We calculated the formation energy and density of 15 crystals of three elements at the PBEsol level with VASP. The values are listed in the table below. Unlike the other columns, the mean atomic mass is obtained from the formula alone and not from the calculations.

```
crystal            formation energy (eV/atom)  density (g/cm³)  mean atomic mass (u)
TlIr2Sn2 (P-3m1)                      -0.0100           13.751                165.25
Mn3Ni2Pt (Pmma)                       -0.0299           10.341                 79.55
HfSi3C4 (R3m)                         -0.1147            5.556                 38.85
W2Si3Ge (P2/m)                        -0.3273           10.548                 87.43
AuPO2 (R-3m)                          -0.3654            8.400                 64.99
Cd5HgSe6 (P3m1)                       -0.4955            6.028                103.04
NiPdSi2 (P2_1/m)                      -0.5735            6.927                 55.32
LiFeS2 (I4_1/amd)                     -0.6633            3.692                 31.73
Si2SnN4 (Pm)                          -0.6657            4.495                 32.99
K2Pd3Se4 (Fddd)                       -0.6920            5.294                 79.26
Ta4Nb2N3 (Cm)                         -1.0827           13.364                105.74
SnCO4 (P2_1)                          -1.3105            4.734                 32.45
TiNbN2 (P-6)                          -1.4688            6.464                 42.20
ZrGe2O6 (C222)                        -2.1799            3.170                 36.94
HfGeO4 (P-4m2)                        -2.4833            8.401                 52.52
```

The values of density span the interval between 3.170 g/cm³, for ZrGe2O6, and 13.751 g/cm³, for TlIr2Sn2. The mean atomic mass and the density are positively correlated in this set, in that a higher mean atomic mass usually goes together with a higher density. Cd5HgSe6 and HfGeO4 depart from this trend: Cd5HgSe6 has the higher mean atomic mass (103.04 u against 52.52 u), yet its density is lower (6.028 g/cm³ against 8.401 g/cm³). Cd5HgSe6 has heavier atoms than HfGeO4 but is nonetheless less dense. The explanation lies in the volume per atom, 28.39 Å³ against 10.38 Å³, as density is obtained by dividing the mean atomic mass by this volume.